Below are 10 crystals of space group Pm that contain germanium. Their volume per atom and lattice parameter b were calculated using vdW-DF-cx as implemented in SIESTA.

```
crystal      volume per atom (Å³)  b (Å)
Ni2IrSi2Ge                 12.871  3.397
Pt3IrSi2Ge2                15.628  3.637
Ni2PtSi2Ge                 13.186  3.348
TiIr3Si3Ge                 15.144  3.537
ZrTi3Si3Ge                 15.807  3.659
Hf3TaSi3Ge                 16.802  3.797
NiPdPt2Ge4                 15.764  3.629
Co2Ni2SiGe3                12.926  3.283
InAg9AuGe                  17.520  4.116
CoPt3Si3Ge                 14.589  3.552
```

- Of these crystals, InAg9AuGe has the largest volume per atom, at 17.520 Å³, whilst Ni2IrSi2Ge has the smallest volume per atom, at 12.871 Å³.
- In most cases a crystal with a larger lattice parameter b also has a larger volume per atom.
- Not every pair fits. Ni2IrSi2Ge has a lattice parameter b of 3.397 Å and Ni2PtSi2Ge one of 3.348 Å, yet the volume per atom of Ni2IrSi2Ge (12.871 Å³) is smaller than that of Ni2PtSi2Ge (13.186 Å³).
- Splitting the table, the 4 crystals that contain nickel give a mean volume per atom of 13.687 Å³, the remainder 15.915 Å³.